Calculations with GFN1-xTB in tblite were made for 9 point defects in crystals that contain gallium, and the change in volume per atom and distance to the site's neighbours obtained from them are listed below.

```
crystal     crystal structure                                                             defect  change in volume (%)  mean distance to neighbours (Å)
Ga3InAs2P2                R3m                                          N-doped, cell of 32 atoms                 -2.79                            2.249
Al4Ga2As5P               P3m1                                                           6.25% Be                 -1.27                            2.335
Al2Ga3As5                 R3m                                          P-doped, cell of 40 atoms                 -0.35                            2.423
GaInN2                  P-4m2  Ge-doped, −2% biaxial strain in the (001) plane, cell of 32 atoms                  0.00                            1.931
Al5Ga3As8                P3m1                                         Zn-doped, cell of 48 atoms                  0.12                            2.544
AlGaIn2As4               P3m1                                         Zn-doped, cell of 32 atoms                  0.54                            2.512
Ga3InAs4                  R3m                                         Sn-doped, cell of 48 atoms                  1.36                            2.612
GaInP2                    R3m                                                             25% Zn                  1.40                            2.499
Ga4As3P                  Amm2                                         Se-doped, cell of 32 atoms                  2.26                            2.587
```

The distance to the site's neighbours ranged from 1.931 Å for Ge-doped GaInN2 to 2.612 Å for Sn-doped Ga3InAs4. The distance to the site's neighbours and the change in volume per atom went largely together: a larger distance to the site's neighbours usually came with a larger change in volume per atom. This did not hold for Al4Ga2As5P with 6.25% Be and Ge-doped GaInN2. The distance to the site's neighbours of Al4Ga2As5P with 6.25% Be was larger (2.335 Å against 1.931 Å), while its change in volume per atom was smaller (-1.27 % against 0.00 %).